# Films that contain oxygen: calculated electron affinity, band gap and ionisation energy

The table below lists the electron affinity, band gap and ionisation energy of 6 films that contain oxygen, calculated with optB86b-vdW in VASP 6.6.1. The geometries used here were obtained from an earlier relaxation with LDA.

| crystal | crystal structure | film | electron affinity (eV) | band gap (eV) | ionisation energy (eV) |
|---|---|---|---|---|---|
| LiNbO3(11-20) | R3c | 5.1 Å | 3.2 | 3.6 | 6.76 |
| Ag6SeO2(111) | – | 8 Å, Se at the surface | 4.4 | 1.0 | 5.36 |
| Ag2O(111) | – | 8 Å, O at the surface | 4.6 | 0.6 | 5.22 |
| MgGaInO4(11-20) | R3m | 8.3 Å | 4.2 | 1.9 | 6.12 |
| ZrO2(010) | P2_1/c | 10.4 Å | 2.0 | 1.7 | 3.70 |
| Ag6SO2(111) | – | 8 Å, S at the surface | 4.5 | 1.0 | 5.48 |

On the whole, the band gap tends to fall as the electron affinity rises. For LiNbO3(11-20) and ZrO2(010) the pattern is reversed: LiNbO3(11-20) has the larger electron affinity (3.2 eV vs 2.0 eV) but the larger band gap (3.6 eV vs 1.7 eV).